### Calculated densities of states near the Fermi level across crystals that contain antimony

We computed densities of states near the Fermi level with PW91 in Quantum ESPRESSO 7.5 for 8 crystals that contain antimony, and the table gives the results. The geometries come from an earlier relaxation with PBEsol. The formula alone gives the mean atomic mass, so that column does not depend on the calculations.

```
crystal     structure  mean atomic mass (u)  DOS within 0.2 eV of the Fermi level (states/eV per atom)
Ga4InSb3P2        R3m                  82.1                                                        0.0
CaZn2SbAs        P3m1                  73.5                                                        0.0
AlInSbN          P3m1                  69.4                                                        0.2
AgSbTe2          R-3m                 121.2                                                        0.3
CuSbTe2          R-3m                 110.1                                                        0.3
SnSb        rock salt                 120.2                                                        0.4
ScGe2SbTe2       P4mm                  94.5                                                        0.5
InAuSb2          P3m1                 138.8                                                        0.5
```

The density of states near the Fermi level and the mean atomic mass tend to go up together: where the density of states near the Fermi level is higher, the mean atomic mass is mostly higher as well. Look at ScGe2SbTe2 and AgSbTe2 to see that the rule is not strict: ScGe2SbTe2 has a higher density of states near the Fermi level (0.5 states/eV per atom against 0.3 states/eV per atom), but a lower mean atomic mass (94.5 u against 121.2 u).